**Table of density and mean nearest-neighbour distance for crystals of space group P-62m**

The table contains 13 crystals of space group P-62m together with their density and mean nearest-neighbour distance, which were calculated with r2SCAN in GPAW 26.7.0. The mean atomic mass followed from the formula and was therefore not one of the calculated results.

```
crystal,mean atomic mass (u),density (g/cm³),mean nearest-neighbour distance (Å)
GaIn2,99.8,7.04,3.017
Hf3P2S3,86.7,7.40,2.559
Zr6FeS2,74.1,6.74,2.693
TaN,97.5,14.25,2.081
V10Si3Sn3,59.4,6.55,2.478
NaLi5,9.6,0.67,3.184
Al,27.0,2.75,2.753
Pt2Ge,154.3,16.53,2.488
V10Si3Pb3,76.0,8.08,2.463
Ti3Pd3Si2Ge,65.7,7.22,2.517
Ge,72.6,6.46,2.861
HfGaNi,102.3,11.17,2.555
Nb2VN3,46.5,7.63,2.162
```

When the crystals were compared, those with a higher density mostly had a smaller mean nearest-neighbour distance. Hf3P2S3 and V10Si3Sn3 went against this. With 7.40 g/cm³, Hf3P2S3 had a higher density than V10Si3Sn3, which had 6.55 g/cm³. Even so, the mean nearest-neighbour distance of Hf3P2S3, 2.559 Å, was larger than that of V10Si3Sn3, 2.478 Å.